**Exercise: lattice parameter b and volume per atom for crystals of space group P2_1**

The lattice parameter b and volume per atom of 6 crystals of space group P2_1 were calculated with r2SCAN+D3(BJ). The program was the unnamed code. The results are in the table.

```
crystal   b (Å)  volume per atom (Å³)
H6SeC8     6.13                10.750
Zr2Se3S    6.66                22.244
H3C8N2O2   8.43                10.544
H5C7       5.87                 9.414
TeH6C8     6.40                11.797
H6C8O      5.91                 9.530
```

H3C8N2O2 has the largest lattice parameter b in the table, 8.43 Å. The smallest lattice parameter b belongs to H5C7, with 5.87 Å. The volume per atom and the lattice parameter b mostly rise together. A crystal with a larger volume per atom usually has a larger lattice parameter b.

The trend has exceptions. One is TeH6C8. Its volume per atom is 11.797 Å³, above the 10.544 Å³ of H3C8N2O2. But its lattice parameter b, 6.40 Å, is smaller than the 8.43 Å of H3C8N2O2. A similar volume per atom does not mean a similar lattice parameter b. H6SeC8 and H3C8N2O2 show this. Their volume per atom values are 10.750 Å³ and 10.544 Å³. Their lattice parameter b values are 6.13 Å and 8.43 Å.